We calculated the band gaps of 9 crystals of three elements with G0W0@PBE, using VASP 6.6.1, and collected the results in this table. The structures used here come from an earlier relaxation with r2SCAN. Unlike the other columns, the mean atomic mass is simply worked out from each formula.

```
crystal,mean atomic mass (u),band gap (eV)
GaTlTe2 (I4/mcm),132,1.1
Sr2PdO3 (Immm),55,1.7
Hf3TiO8 (P-4m2),59,4.0
Li3ClO (Pm-3m),14,7.2
CaWO4 (I4_1/a),48,6.1
Ru4Si3Ge (R3),70,0.4
Sr3AsBr3 (Pm-3m),82,2.7
NaLiCl2 (P4/mmm),25,8.3
TlClO4 (F-43m),51,7.2
```

The band gap ranges from 0.4 eV for Ru4Si3Ge up to 8.3 eV for NaLiCl2. In most cases, the crystals with a higher mean atomic mass show a smaller band gap. GaTlTe2 doesn't follow this tendency: its mean atomic mass is higher than that of Ru4Si3Ge (132 u against 70 u), yet its band gap is larger (1.1 eV against 0.4 eV). For the 3 crystals that contain chlorine, the mean band gap comes to 7.6 eV. The remaining crystals average 2.7 eV.